Point defects in crystals that contain niobium: distance to the site's neighbours and change in volume per atom

With SevenNet, the distance to the site's neighbours and change in volume per atom were computed at the SevenNet-l3i5 level for 17 point defects in crystals that contain niobium, which are collected in the following table.

```
crystal      crystal structure                      defect  mean distance to neighbours (Å)  change in volume (%)
NbCo3                 P6_3/mmc   W-doped, cell of 24 atoms                           2.5613                  -0.9
Ta4NbC5                 I4/mmm                       20% N                           2.2441                  -0.7
NbAl10Mo                   R-3  Mn-doped, cell of 48 atoms                           2.7861                  -0.5
NbSnS2                P6_3/mmc  In-doped, cell of 32 atoms                           2.8296                  -0.2
TaNbP2                    Imm2  Ti-doped, cell of 36 atoms                           2.5093                  -0.2
NbAl6Mo                 P4/mmm  Ge-doped, cell of 32 atoms                           2.7798                   0.1
Ti2NbCo9                  Cmmm                    5.56% Ni                           2.5765                   0.1
Sr2TiNbO6               P4/mmm                     16.7% N                           2.0253                   0.1
NbCoPb            half-Heusler   W-doped, cell of 24 atoms                           2.5540                   0.2
NbN                  NiAs type   C-doped, cell of 36 atoms                           2.2064                   0.3
Ta3Nb3Ru2C4              P-3m1                    16.7% Ge                           2.9630                   0.8
Nb3Al5                    Pmmm  In-doped, cell of 32 atoms                           2.9493                   1.0
NbSiC2                    P3m1  In-doped, cell of 36 atoms                           2.1989                   1.1
TaNbC                     P3m1                    16.7% Sc                           2.2464                   1.3
Nb3AsP2                     C2  Te-doped, cell of 36 atoms                           2.6976                   1.8
Nb4SiC3               P6_3/mmc                      25% Sb                           3.0067                   1.9
Hf4Nb2CN5                 P3m1                      25% Sn                           2.8252                   7.9
```

No clear relation between the change in volume per atom and the distance to the site's neighbours is seen in this table. The largest change in volume per atom in the table is found for Hf4Nb2CN5 with 25% Sn (7.9 %), the smallest for W-doped NbCo3 (-0.9 %).